The distance to the site's neighbours and change in volume per atom of 10 phosphorus-doped crystals were determined by r2SCAN calculations in VASP and are presented below.

| crystal | crystal structure | defect | mean distance to neighbours (Å) | change in volume (%) |
|---|---|---|---|---|
| YC2 | I4/mmm | P-doped, cell of 24 atoms | 1.70 | 3.07 |
| RuO2 | P4_2/mnm | P-doped, cell of 24 atoms | 2.14 | 4.43 |
| AlCuO2 | P6_3/mmc | P-doped, cell of 32 atoms | 2.22 | 5.01 |
| Zn5CdSe3S3 | P3m1 | P-doped, cell of 36 atoms | 2.31 | -0.02 |
| HfTiC2 | R-3m | P-doped, cell of 28 atoms | 2.41 | 3.26 |
| Mg2Zn2Se3S | P3m1 | P-doped, cell of 32 atoms | 2.45 | 0.62 |
| CdHgS2 | R3m | P-doped, cell of 28 atoms | 2.48 | -0.17 |
| ZnCd4Se2S3 | R3m | P-doped, cell of 30 atoms | 2.50 | -0.16 |
| PbTe | rock salt | P-doped, cell of 32 atoms | 3.02 | -1.58 |
| BaNa2S2 | P-3m1 | P-doped, cell of 30 atoms | 3.05 | 0.98 |

The data indicate an inverse tendency: where the distance to the site's neighbours is larger, the change in volume per atom is mostly smaller. This tendency is not without exceptions. Although P-doped BaNa2S2 has the larger distance to the site's neighbours (3.05 Å against 2.48 Å for P-doped CdHgS2), its change in volume per atom of 0.98 % is larger than that of P-doped CdHgS2, -0.17 %. The comparison of P-doped HfTiC2 with P-doped Mg2Zn2Se3S is instructive: the distance to the site's neighbours is practically equal (2.41 Å versus 2.45 Å), while the change in volume per atom differs clearly (3.26 % versus 0.62 %).